**On the mean nearest-neighbour distance, lattice parameter b and formation energy of crystals of space group F222**

The following table gathers calculated mean nearest-neighbour distance, lattice parameter b and formation energy for 12 crystals of space group F222. The calculations were performed in SIESTA 5.4.2 at the revPBE level. It should be borne in mind that the mean atomic mass follows from the formula rather than from the calculations.

| crystal | mean nearest-neighbour distance (Å) | b (Å) | formation energy (eV/atom) | mean atomic mass (u) |
|---|---|---|---|---|
| SrYPt4C4 | 2.2663 | 9.9225 | 0.22 | 100.49 |
| SrYIr4C4 | 2.1874 | 9.4129 | 0.06 | 99.34 |
| HfSiGe | 2.7049 | 8.8649 | -0.43 | 93.07 |
| TiPtSi | 2.6281 | 8.5535 | -0.58 | 90.34 |
| TiTaGe4 | 2.6785 | 8.7958 | -0.25 | 86.56 |
| TiNbGe4 | 2.6818 | 8.8056 | -0.32 | 71.88 |
| HfTiSi2Ge2 | 2.6706 | 8.6902 | -0.41 | 71.30 |
| SrYPd4C4 | 2.1873 | 9.3768 | 0.42 | 65.03 |
| TiVGe4 | 2.6377 | 8.6439 | -0.22 | 64.89 |
| TiPdSi | 2.6319 | 8.5263 | -0.42 | 60.79 |
| TiSiGe | 2.6173 | 8.5312 | -0.43 | 49.53 |
| SrYCo4C4 | 2.0892 | 8.8020 | -0.07 | 46.03 |

Of the crystals in the table, SrYPt4C4 has the largest lattice parameter b, at 9.9225 Å, and TiPdSi the smallest, at 8.5263 Å. The formation energy and the lattice parameter b broadly rise together: where the one is higher, the other is usually larger as well. The tendency does not hold for TiVGe4 and HfSiGe. Although the formation energy of TiVGe4 is higher (-0.22 eV/atom as against -0.43 eV/atom), its lattice parameter b of 8.6439 Å is smaller than the 8.8649 Å of HfSiGe. No monotonic trend in lattice parameter b is seen in the series TiVGe4 8.6439 Å, TiNbGe4 8.8056 Å, TiTaGe4 8.7958 Å, although only one element changes, moving down its group.